The c-axis product of resistivity and mean free path, density and c-axis Drude plasma energy of crystals of space group I4/mmm

This section turns to 10 crystals of space group I4/mmm, whose c-axis product of resistivity and mean free path, density and c-axis Drude plasma energy were computed with PBEsol as implemented in GPAW and are listed in the table that follows.

```
crystal   c-axis product of resistivity and mean free path (×10⁻¹⁶ Ω m²)  density (g/cm³)  c-axis Drude plasma energy (eV)
AgAu2                                                                8.5           16.315                             8.71
W2Mo                                                                 7.2           16.479                             7.83
TaW2                                                                10.8           18.695                             6.48
Au2Sn                                                               16.8           14.565                             6.03
NiCu2                                                                8.5            9.325                             5.98
LaPt2B2C                                                            10.8           11.751                             5.23
LuAg2                                                               16.9           11.097                             4.64
V2Sn                                                                11.9            7.914                             3.97
LaNi2B2C                                                            18.6            7.037                             3.95
BaRu2As2                                                            31.7            7.801                             2.58
```

Of all the crystals listed, TaW2 shows the highest density (18.695 g/cm³), while the lowest density belongs to LaNi2B2C (7.037 g/cm³). The density and the c-axis Drude plasma energy broadly move together in this set, so that crystals with a higher density mostly show a higher c-axis Drude plasma energy as well. An exception can be seen in TaW2 compared with AgAu2, since TaW2 has a higher density (18.695 g/cm³ as opposed to 16.315 g/cm³) but a lower c-axis Drude plasma energy (6.48 eV as opposed to 8.71 eV).